**Computed formation energy, volume per atom and density of crystals that contain oxygen**

Calculated with SevenNet-l3i5 in SevenNet, the formation energy, volume per atom and density of 9 crystals that contain oxygen are collected in the table below. Mean atomic masses in the table follow from the formulas and are not results of the calculations.

```
crystal              formation energy (eV/atom)  volume per atom (Å³)  density (g/cm³)  mean atomic mass (u)
YOF (half-Heusler)                        −3.80                 13.42             5.11                    41
HfSnPb2O6 (Pmm2)                          −1.98                 14.39             9.32                    81
LaLuY2O6 (I-42m)                          −3.18                 15.04             6.49                    59
Ti2N2O (Cmc2_1)                           −1.86                 16.77             2.77                    28
TaNbO5 (Pmmm)                             −2.68                 14.29             5.87                    51
Sr3HfSn2O9 (P4/mmm)                       −2.58                 14.00             6.50                    55
Ba2SrTi3O9 (Cm)                           −3.11                 13.15             5.47                    43
Mg3ZnO4 (I4/mmm)                          −2.36                  9.79             4.29                    25
LiO (rock salt)                           −1.01                  8.36             2.28                    11
```

The highest density in the table belongs to HfSnPb2O6 (9.32 g/cm³), the lowest to LiO (2.28 g/cm³). The table shows a tendency for a higher mean atomic mass to go along with a higher density. Not every pair follows this. For LaLuY2O6, the mean atomic mass is higher than for Sr3HfSn2O9 (59 u against 55 u), but the density is lower (6.49 g/cm³ against 6.50 g/cm³).